For 13 crystals with the wurtzite structure I calculated the band gaps with HSE03, using VASP, and the following table sets out the results. Before these calculations, the structures had been relaxed with another method, namely PBEsol. One column differs from the others: the mean atomic mass is given by the formula, not by the calculations.

| crystal | mean atomic mass (u) | band gap (eV) |
|---|---|---|
| HgTe | 164 | 0.0 |
| GaSb | 96 | 0.6 |
| CdSe | 96 | 1.4 |
| InP | 73 | 1.4 |
| CdS | 72 | 2.1 |
| ZnSe | 72 | 2.4 |
| LiI | 67 | 5.3 |
| CdO | 64 | 0.9 |
| AlAs | 51 | 2.2 |
| ZnS | 49 | 3.3 |
| MgS | 28 | 4.3 |
| MgO | 20 | 4.8 |
| BeO | 13 | 9.2 |

On the whole, crystals with a larger band gap have a lower mean atomic mass, though the rule is not strict. I would point to LiI and ZnS as a case that goes against this. Although LiI has the larger band gap (5.3 eV, compared with 3.3 eV), its mean atomic mass (67 u) is higher than that of ZnS (49 u). The band gap ranges from 0.0 eV for HgTe up to 9.2 eV for BeO.